Calculated density and volume per atom for crystals of space group R-3m that contain arsenic

This table lists the density and volume per atom of 6 crystals of space group R-3m that contain arsenic. The values were calculated with r2SCAN+D3(BJ) in the unnamed plane-wave code. Unlike the other values, the mean atomic mass is not a result of the calculations. It is taken from the formula.

```
crystal,mean atomic mass (u),density (g/cm³),volume per atom (Å³)
Sn6BiAs3,114.6,6.0,31.704
As2Te3,106.5,6.3,28.123
Sn6SbAs3,105.9,5.6,31.318
Sn6As3P,96.8,5.4,29.564
As2Te2S,87.4,5.7,25.451
AgAsSe2,85.2,6.7,20.978
```

The table spans values of the volume per atom from 20.978 Å³ to 31.704 Å³. The top value is found for Sn6BiAs3. The bottom value is found for AgAsSe2. The columns for mean atomic mass and volume per atom show a trend. The volume per atom mostly increases as the mean atomic mass increases. The trend does not hold for As2Te3 and Sn6SbAs3. As2Te3 has a mean atomic mass of 106.5 u, while Sn6SbAs3 has 105.9 u. However, As2Te3 has a volume per atom of 28.123 Å³, which is smaller than the 31.318 Å³ of Sn6SbAs3. Of the crystals in the table, 3 contain tin. Their mean volume per atom is 30.862 Å³. The mean volume per atom of all others is 24.851 Å³.